I ran PBE calculations in VASP 6.6.1 for 10 point defects in crystals that contain titanium, and the table collects their change in volume per atom, density of states near the Fermi level and distance to the site's neighbours.

| crystal | crystal structure | defect | change in volume (%) | DOS within 0.4 eV of the Fermi level (states/eV per atom) | mean distance to neighbours (Å) |
|---|---|---|---|---|---|
| Ti5NbN6 | P-3m1 | 4.17% C | 0.3 | 0.427 | 2.1217 |
| Ti2CN | Cmmm | 6.25% Sn | 2.2 | 0.307 | 2.2008 |
| Ti2O | CdI2 type | 5.56% W | 0.0 | 0.457 | 2.2419 |
| TiNbAlC | P-3m1 | 12.5% Zr | 1.0 | 0.361 | 2.2546 |
| TiTaNb2C4 | P2/m | 25% Hf | 1.4 | 0.326 | 2.2615 |
| Ba2Ti6O13 | C2/m | 3.85% Cl | 3.3 | 0.237 | 2.4008 |
| HfTiSiC | Pmc2_1 | S-doped, cell of 32 atoms | 2.7 | 0.402 | 2.4033 |
| HfTiBN | R3m | 14.3% Se | 4.0 | 0.263 | 2.5238 |
| ZrTi3Si4 | Pm | 8.33% V | -0.7 | 0.434 | 2.6642 |
| Zr3Ti4PdSi8 | Pm | 12.5% Sc | 1.1 | 0.547 | 2.7318 |

As a rule, the higher the density of states near the Fermi level, the smaller the change in volume per atom, although the trend is not strict. One exception is S-doped HfTiSiC: its density of states near the Fermi level is higher than that of TiTaNb2C4 with 25% Hf (0.402 states/eV per atom against 0.326 states/eV per atom), yet its change in volume per atom is larger (2.7 % against 1.4 %). I also found Zr3Ti4PdSi8 with 12.5% Sc and Ti5NbN6 with 4.17% C going against it. With 0.547 states/eV per atom against 0.427 states/eV per atom, Zr3Ti4PdSi8 with 12.5% Sc has a higher density of states near the Fermi level than Ti5NbN6 with 4.17% C, while its change in volume per atom of 1.1 % is larger than that of Ti5NbN6 with 4.17% C, which is 0.3 %. Density of states near the Fermi level ranges from 0.237 states/eV per atom for Ba2Ti6O13 with 3.85% Cl up to 0.547 states/eV per atom for Zr3Ti4PdSi8 with 12.5% Sc.